The table below gives the maximum shift of a host atom, maximum atomic spin moment and outward shift of the neighbours for 8 point defects in crystals that contain lithium. All numbers come from PBE calculations run in VASP.

```
crystal      crystal structure                                      defect  max. shift of a host atom (Å)  max. spin moment of an atom (μB)  mean outward shift of neighbours (Å)
LiF                  rock salt                 F vacancy, cell of 31 atoms                           0.04                               0.0                                  0.04
Li3Zn2SbO6                C2/m  Li vacancy (site 1 of 2), cell of 35 atoms                           0.17                               0.1                                  0.08
Li3SbTe4                 P-43m         Te-on-Sb antisite, cell of 32 atoms                           0.07                               0.1                                  0.07
Li2CO3                    C2/c                Li vacancy, cell of 35 atoms                           0.19                               0.1                                  0.16
Sr2Li2Mg2O5              P-3m1                Sr vacancy, cell of 32 atoms                           0.19                               0.2                                  0.16
Li2IrReO6                  R-3                Li vacancy, cell of 39 atoms                           0.13                               0.2                                  0.11
LiTa2AgO6                   R3  Ta vacancy (site 2 of 2), cell of 39 atoms                           1.19                               0.3                                  0.16
LiNbMnO4                P4_322                Li vacancy, cell of 27 atoms                           0.23                               4.3                                  0.13
```

When the maximum atomic spin moment is larger, the maximum shift of a host atom is usually larger too. Comparing the Li vacancy in Li2IrReO6 and the Li vacancy in Li2CO3 shows an exception. The maximum atomic spin moment is larger for the Li vacancy in Li2IrReO6 (0.2 μB) than for the Li vacancy in Li2CO3 (0.1 μB). The maximum shift of a host atom, however, is smaller for the Li vacancy in Li2IrReO6 (0.13 Å) than for the Li vacancy in Li2CO3 (0.19 Å). Of all crystals in the table, the Li vacancy in LiNbMnO4 has the largest maximum atomic spin moment, at 4.3 μB. The F vacancy in LiF has the smallest maximum atomic spin moment, at 0.0 μB.